We calculated the volume per atom, elastic constant C33 and formation energy of 8 crystals that contain aluminium. The method was PET-OMAD-S. The calculations ran in UPET 0.3.1.

\begin{tabular}{lrrrr}
\hline
crystal & structure & volume per atom (Å³) & C33 (GPa) & formation energy (eV/atom) \\
\hline
AlInB2N4 & P3m1 & 9.231 & 615.43 & -0.4774 \\
Sc2AlN3 & I4/mmm & 10.326 & 397.09 & -1.7505 \\
AlGa4N5 & R3m & 11.204 & 374.38 & -0.7786 \\
AlIn4N5 & R3m & 14.490 & 270.50 & -0.2343 \\
NbAl2Ru & I-4m2 & 14.983 & 235.48 & -0.3546 \\
AlGa2AsP2 & P3m1 & 21.044 & 147.24 & -0.4119 \\
AlGa2In2Sb5 & R3m & 31.041 & 87.01 & -0.0857 \\
InAlSb2 & I-42d & 31.669 & 67.95 & -0.0949 \\
\hline
\end{tabular}

As a rule, a higher formation energy goes with a larger volume per atom in this table. Not every pair follows the trend. For AlIn4N5, the formation energy is −0.2343 eV/atom and the volume per atom is 14.490 Å³. For AlGa2AsP2, they are −0.4119 eV/atom and 21.044 Å³. So AlIn4N5 has the higher formation energy but the smaller volume per atom. Averaged over the 4 crystals that contain indium, the formation energy is −0.2231 eV/atom. Averaged over the others, it is −0.8239 eV/atom.